Crystals with the rock-salt structure that contain oxygen: refractive index, shear modulus, mean nearest-neighbour distance and maximum zone-centre phonon frequency without LO shift

We ran PBEsol calculations in VASP for 6 crystals with the rock-salt structure that contain oxygen and report their refractive index, shear modulus, mean nearest-neighbour distance and maximum zone-centre phonon frequency without LO shift in the following table.

```
crystal	long-wavelength refractive index	shear modulus (GPa)	mean nearest-neighbour distance (Å)	max. phonon at Γ, no LO shift (cm⁻¹)
MgO	1.78	127.58	2.105	393.4
CaO	1.96	80.17	2.388	276.3
ZnO	2.33	69.26	2.137	235.9
SrO	1.97	59.95	2.567	206.0
BeO	1.92	164.99	1.811	142.8
BaO	2.09	37.70	2.767	78.3
```

In most cases, the crystal with the higher shear modulus has the smaller mean nearest-neighbour distance. Compare CaO and ZnO: CaO has a higher shear modulus, 80.17 GPa against 69.26 GPa, and still its mean nearest-neighbour distance of 2.388 Å is larger than the 2.137 Å of ZnO. Of all entries, BeO has the highest shear modulus (164.99 GPa), while BaO has the lowest (37.70 GPa). The series BeO 164.99 GPa, MgO 127.58 GPa, CaO 80.17 GPa, SrO 59.95 GPa, BaO 37.70 GPa replaces one element by the next heavier member of its group, and the shear modulus drops each time.